**Computed longitudinal speed of sound, estimated Vickers hardness and Debye temperature across crystals that contain phosphorus**

This entry collects 20 crystals that contain phosphorus. For each one, the longitudinal speed of sound, estimated Vickers hardness and Debye temperature were calculated with PET-OMAD-S, and the runs were done in UPET 0.3.1.

| crystal | structure | longitudinal speed of sound (km/s) | estimated Vickers hardness (GPa) | elastic Debye temperature (K) |
|---|---|---|---|---|
| In3SbP2 | I-4m2 | 4.1 | 3.5 | 232 |
| AlIn3SbAsP2 | Cm | 4.3 | 3.9 | 257 |
| AlInSbP | Cm | 4.4 | 3.7 | 258 |
| GaIn3As2P2 | P-4m2 | 4.4 | 4.4 | 271 |
| Al2In2SbAs2P | Amm2 | 4.5 | 4.2 | 274 |
| Al3GaSb3P | Pm | 4.7 | 4.3 | 288 |
| Al3Sb2P | Imm2 | 5.2 | 4.7 | 322 |
| AlGaIn2P4 | Cm | 5.4 | 5.3 | 342 |
| Ga5AsP4 | Cm | 5.5 | 6.7 | 381 |
| AlGa4P5 | I-4 | 6.0 | 6.7 | 416 |
| Al3As2P | Cc | 6.1 | 5.7 | 400 |
| Ga7BP8 | Pm | 6.2 | 8.0 | 446 |
| GaAlP2 | R3m | 6.3 | 5.9 | 423 |
| Ga3BP4 | P-43m | 6.4 | 8.0 | 460 |
| Al2AsP | F-43m | 6.4 | 5.8 | 423 |
| Al4AsP3 | R3m | 7.0 | 6.2 | 467 |
| Al2Ga2PN3 | Pm | 7.3 | 9.5 | 545 |
| GaB2P3 | I-4m2 | 8.0 | 11.9 | 637 |
| Al5B2P7 | R3m | 8.0 | 7.4 | 563 |
| B4PN3 | Cm | 13.3 | 35.1 | 1415 |

Of all entries, B4PN3 has the highest longitudinal speed of sound (13.3 km/s) and In3SbP2 has the lowest longitudinal speed of sound (4.1 km/s). As a rough rule in this set, the higher the longitudinal speed of sound, the higher the Debye temperature, with some pairs breaking the pattern. A case that breaks the pattern is Al2AsP. Its longitudinal speed of sound of 6.4 km/s is higher than the 6.2 km/s of Ga7BP8, and yet its Debye temperature, at 423 K, is lower than the 446 K of Ga7BP8.